I calculated the density of states at the Fermi level and net spin moment per atom of 7 crystals of four elements with PBEsol. The program used was the unnamed code. The results are collected in the table.

```
crystal             DOS at the Fermi level (states/eV per atom)  net moment per atom (μB)
NbMnTlCo (F-43m)                                           1.21                      0.61
Mn4Co4CS (P4/mmm)                                          1.15                      1.42
InAgPdRe (F-43m)                                           0.63                      0.53
MnInAgPd (F-43m)                                           0.48                      1.01
Ca2TiCrO6 (P4/mmm)                                         0.31                      0.20
VPb2AsO6 (P4/mmm)                                          0.24                      0.11
Ca2TiMnO6 (P4/mmm)                                         0.07                      0.30
```

The table spans values of the net spin moment per atom from 0.11 μB to 1.42 μB. The top value is found for Mn4Co4CS. The bottom value is found for VPb2AsO6. Most crystals with a higher density of states at the Fermi level also show a larger net spin moment per atom. This does not have to hold for every pair. One exception can be seen when NbMnTlCo is compared with Mn4Co4CS. NbMnTlCo has the higher density of states at the Fermi level, 1.21 states/eV per atom against 1.15 states/eV per atom. But its net spin moment per atom is smaller, 0.61 μB against 1.42 μB. Of the crystals in the table, 3 contain oxygen. Their mean net spin moment per atom is 0.20 μB. The mean net spin moment per atom of all others is 0.89 μB.